For 11 crystals of four elements I have computed the volume per atom, formation energy and density with PBE, using VASP. The results are collected in the table below.

```
crystal	structure	volume per atom (Å³)	formation energy (eV/atom)	density (g/cm³)
GeAs2Te2S2	Imm2	25.66	0.04	5.01
Al2GaInS6	R3	19.10	-0.75	3.75
BaCaCu4O4	I-4m2	15.49	-1.36	5.31
CsLaIrO4	I4mm	15.30	-1.65	8.19
LaZrTaO6	P312	14.66	-3.30	6.38
CoMoSiGe	Pmm2	13.29	-0.10	7.99
K2TaNbO6	P4mm	13.23	-2.61	5.63
SrNiSi2O6	C2/c	11.82	-2.45	4.19
Zr2TiVC4	Pmmm	11.43	-0.66	5.98
Sc3AlInN5	C2/m	11.24	-1.25	5.12
Li2FeOsN6	R-3	9.64	0.74	5.93
```

The density gives little indication of the volume per atom here. The two do not appear to be related in any clear way. Dividing the mean atomic mass, in u, by the volume per atom, in Å³, and multiplying by 1.6605 yields the density in g/cm³. No crystal in the table exceeds GeAs2Te2S2 in volume per atom (25.66 Å³), and none falls below Li2FeOsN6 (9.64 Å³).